A table of band gap and formation energy for crystals that contain magnesium

The table below lists the band gap and formation energy of 7 crystals that contain magnesium, all calculated with PBE+D3(BJ) in GPAW.

\begin{tabular}{lrr}
\hline
crystal & band gap (eV) & formation energy (eV/atom) \\
\hline
MgSnTeSe (R3m) & 0.45 & -0.37 \\
MgZrO3 (P4mm) & 2.43 & -2.83 \\
Mg2SnPbO4 (I4mm) & 1.38 & -1.72 \\
MgSbSe3 (R-3) & 0.87 & -0.48 \\
MgSnO2 (P2\_1/m) & 1.70 & -1.86 \\
MgSn2PbO4 (I4mm) & 1.70 & -1.52 \\
Mg4Pb2I11Br (Pm) & 2.42 & -1.25 \\
\hline
\end{tabular}

In most cases, a crystal whose formation energy is higher has a smaller band gap. Not every pair follows this. The band gap of Mg4Pb2I11Br (2.42 eV) is larger than that of Mg2SnPbO4 (1.38 eV), even though Mg4Pb2I11Br has a higher formation energy, -1.25 eV/atom against -1.72 eV/atom. The band gap ranges from 0.45 eV for MgSnTeSe up to 2.43 eV for MgZrO3.

Calculations of this kind do not tell us whether all of these crystals can actually be made, and some exist only on paper.